**Status of the lattice parameter a and lattice parameter b calculations for crystals of space group P1 that contain tellurium**

So far I have finished 7 crystals of space group P1 that contain tellurium. The table shows their lattice parameter a and lattice parameter b, all calculated with r2SCAN in GPAW 26.7.0.

```
crystal        a (Å)  b (Å)
Al4Cu4TeSe3S4  5.517  5.515
Al2Cu2TeSeS2   5.571  5.578
Al4Cu4Te3SeS4  5.639  5.650
Li2HgSiTeSe3   7.139  7.191
ZnCd2Hg3Te6    7.519  7.920
Al2CuAgTe4     7.526  7.536
In2CdTe4       7.743  7.745
```

As far as I can see, the lattice parameter a tends to follow the lattice parameter b: where the lattice parameter b is larger, the lattice parameter a is usually larger too. The trend does not hold for ZnCd2Hg3Te6 and Al2CuAgTe4. Although the lattice parameter b of ZnCd2Hg3Te6 is larger (7.920 Å compared with 7.536 Å), its lattice parameter a of 7.519 Å is smaller than the 7.526 Å of Al2CuAgTe4. The mean lattice parameter a differs between the two groups, at 5.576 Å for the 3 crystals that contain sulfur and 7.482 Å for all others. Whether all of these crystals can actually be made is not shown by calculations like these, and some of them exist only on paper.